The following table summarises maximum atomic spin moments for 7 crystals that contain platinum. The values were computed in FLEUR at the LDA level. Prior to these calculations, the structures had been relaxed with PBE. The mean atomic mass follows directly from the formula of each crystal and is not a calculated result.

```json
[
  {"crystal": "CoPt (R-3m)", "max. spin moment of an atom (μB)": 1.87, "mean atomic mass (u)": 127.01},
  {"crystal": "FeNi2Pt (P-6m2)", "max. spin moment of an atom (μB)": 2.57, "mean atomic mass (u)": 92.08},
  {"crystal": "MnNi9Pt2 (Cmmm)", "max. spin moment of an atom (μB)": 3.08, "mean atomic mass (u)": 81.11},
  {"crystal": "FeNiPdPt (Pmmm)", "max. spin moment of an atom (μB)": 3.12, "mean atomic mass (u)": 104.01},
  {"crystal": "MnFeNi5Pt (Amm2)", "max. spin moment of an atom (μB)": 3.19, "mean atomic mass (u)": 74.92},
  {"crystal": "MnCoPt2 (Pmmm)", "max. spin moment of an atom (μB)": 3.24, "mean atomic mass (u)": 126.01},
  {"crystal": "MnPtGe (P6_3/mmc)", "max. spin moment of an atom (μB)": 3.38, "mean atomic mass (u)": 107.55}
]
```

No consistent tendency linking the maximum atomic spin moment to the mean atomic mass is observed in the table. Nearly equal values of the maximum atomic spin moment are found for MnFeNi5Pt and MnCoPt2 (3.19 μB, 3.24 μB), but the mean atomic mass is clearly different (74.92 u against 126.01 u).